Substitution energy, maximum atomic spin moment and density of states near the Fermi level of point defects in crystals that contain oxygen

The table below holds calculated values of substitution energy, maximum atomic spin moment and density of states near the Fermi level for 6 point defects in crystals that contain oxygen. All of them come from PBE runs in VASP.

```
crystal,crystal structure,defect,substitution energy (eV),max. spin moment of an atom (μB),DOS within 0.4 eV of the Fermi level (states/eV per atom)
CoNi3O4,Cmmm,"Fe-doped, cell of 32 atoms",-0.8,3.83,0.8
TiRuO4,Cmmm,"Ta-doped, cell of 24 atoms",-0.1,0.88,0.5
YCrO4,I4_1/a,"La-doped, cell of 24 atoms",0.1,0.95,0.3
CoPdO2,R-3m,"Cu-doped, cell of 28 atoms",1.7,0.63,0.4
VO2,P4_2/mnm,"In-doped, cell of 24 atoms",3.0,1.08,0.4
Sr2MgReO6,Fm-3m,"S-doped, cell of 40 atoms",3.8,0.88,0.3
```

The table shows a tendency for the density of states near the Fermi level to decrease as the substitution energy increases. In-doped VO2 breaks the pattern relative to La-doped YCrO4. Its substitution energy is higher (3.0 eV against 0.1 eV), and still its density of states near the Fermi level is higher (0.4 states/eV per atom against 0.3 states/eV per atom).